## Results for crystals of three elements: transverse speed of sound, minimum direct gap and elastic constant C13

The table lists the transverse speed of sound, minimum direct gap and elastic constant C13 of 11 crystals of three elements, calculated with PBE+D3 in CP2K 2026.2.

| crystal | transverse speed of sound (km/s) | minimum direct gap (eV) | C13 (GPa) |
|---|---|---|---|
| CsRbH2 (R-3m) | 1.577 | 2.5 | 5 |
| CsRbBr2 (R-3m) | 1.302 | 4.1 | 8 |
| CsRbCl2 (R-3m) | 1.486 | 4.7 | 9 |
| H4NF (P6_3mc) | 2.397 | 9.4 | 28 |
| ZnIn2S4 (I-4) | 2.241 | 1.5 | 31 |
| GaAgTe2 (I-42d) | 1.654 | 0.3 | 40 |
| Al3Sb2As (I-4m2) | 2.875 | 1.0 | 42 |
| GaAgSe2 (I-42d) | 1.709 | 0.3 | 50 |
| In2BP3 (I-4m2) | 2.950 | 0.3 | 60 |
| LuBiO3 (P3m1) | 1.606 | 1.5 | 99 |
| GaAlN2 (P4/mmm) | 5.652 | 2.1 | 166 |

At the extremes of elastic constant C13 stand GaAlN2 with 166 GPa and CsRbH2 with 5 GPa. Where the elastic constant C13 is higher, the transverse speed of sound is mostly higher too. A counterexample is LuBiO3, whose elastic constant C13 of 99 GPa is higher than the 28 GPa of H4NF, while its transverse speed of sound, 1.606 km/s, is lower than the 2.397 km/s found for H4NF. Among the crystals, 3 contain rubidium. Their mean elastic constant C13 is 7 GPa, that of the others 64 GPa.